Listed below are 7 crystals that contain vanadium. Their minimum optical phonon frequency and mean nearest-neighbour distance were calculated in VASP with PBE.

```
crystal          min. optical phonon at Γ (cm⁻¹)  mean nearest-neighbour distance (Å)
NbVO5 (Pmn2_1)                             40.75                               1.7733
VGaO4 (I-4m2)                            -352.61                               1.8923
VN (WC type)                              544.93                               2.0639
V2N (CdI2 type)                           219.91                               1.9988
VAl (P4/mmm)                              252.51                               2.6623
VGaC2 (P6_3mc)                             81.97                               1.9190
VAlO4 (I-4m2)                            -300.72                               1.8823
```

The largest mean nearest-neighbour distance belongs to VAl at 2.6623 Å, the smallest mean nearest-neighbour distance to NbVO5 at 1.7733 Å. Where mean nearest-neighbour distance is larger, minimum optical phonon frequency is mostly higher as well. Against the trend, VGaO4 has a larger mean nearest-neighbour distance than NbVO5, 1.8923 Å against 1.7733 Å, while its minimum optical phonon frequency of -352.61 cm⁻¹ is lower than the 40.75 cm⁻¹ of NbVO5. For VGaO4 and VGaC2, mean nearest-neighbour distance is nearly equal at 1.8923 Å and 1.9190 Å, yet minimum optical phonon frequency is -352.61 cm⁻¹ and 81.97 cm⁻¹.

Negative values below are imaginary phonon frequencies and indicate that this form of the structure is not stable.